### Crystals of three elements: calculated maximum atomic spin moments

The maximum atomic spin moments of 9 crystals of three elements were determined by LDA calculations in SIESTA 5.4.2 and are presented below. Values of the mean atomic mass follow from the formula of each crystal and are not calculation results.

| crystal | mean atomic mass (u) | max. spin moment of an atom (μB) |
|---|---|---|
| MgCr2S4 (spinel) | 37 | 2.972 |
| CrPdO2 (C2/m) | 48 | 2.355 |
| ScCrGa2 (P4/mmm) | 59 | 2.321 |
| MnCoNi2 (Pmmm) | 58 | 1.556 |
| CoAu2Sn (P4mm) | 143 | 0.837 |
| Mn6NiPt (P4/mmm) | 73 | 0.441 |
| ReSnO5 (Amm2) | 55 | 0.004 |
| TiNbO4 (I-4m2) | 34 | 0.003 |
| MgCu6O7 (C2/m) | 37 | 0.000 |

Within this table, no clear relation between the mean atomic mass and the maximum atomic spin moment is apparent. Separating the 3 crystals that contain chromium from the rest gives mean maximum atomic spin moment values of 2.549 μB and 0.473 μB, respectively.